We calculated the Young's modulus and elastic constant C44 of 16 crystals of three elements. The method was SevenNet-l3i5, and the program was SevenNet 0.13.0.

| crystal | structure | Young's modulus (GPa) | C44 (GPa) |
|---|---|---|---|
| CoNi3Cu8 | Pm-3m | 5.88 | 3 |
| ZrGe3Sn4 | P3m1 | 26.69 | 6 |
| Ge4Sn5Pb | R3m | 26.94 | 8 |
| CuPtSb | half-Heusler | 11.71 | 9 |
| AlGaBi2 | P3m1 | 30.72 | 10 |
| Na2BeO2 | I4/mmm | 58.74 | 12 |
| Zn5Cd3S8 | P3m1 | 55.89 | 17 |
| HfNbO4 | I-4m2 | 81.80 | 23 |
| GdAgPb | P6_3/mmc | 59.91 | 23 |
| Sc4Se3O3 | R32 | 71.49 | 34 |
| LiNi2Si | P6_3/mmc | 140.47 | 41 |
| TaFeSb | half-Heusler | 158.92 | 51 |
| NbFeSb | half-Heusler | 170.81 | 54 |
| TaCo6W | P-6m2 | 210.28 | 61 |
| Mn3Fe3Ge2 | R-3m | 188.32 | 61 |
| CoIrRu | P3m1 | 282.70 | 88 |

In most cases, a crystal with a higher Young's modulus also has a higher elastic constant C44. This is a tendency, not a law. CuPtSb and ZrGe3Sn4 are a counterexample. With 26.69 GPa against 11.71 GPa, ZrGe3Sn4 has the higher Young's modulus. But its elastic constant C44 is lower: 6 GPa, against 9 GPa for CuPtSb.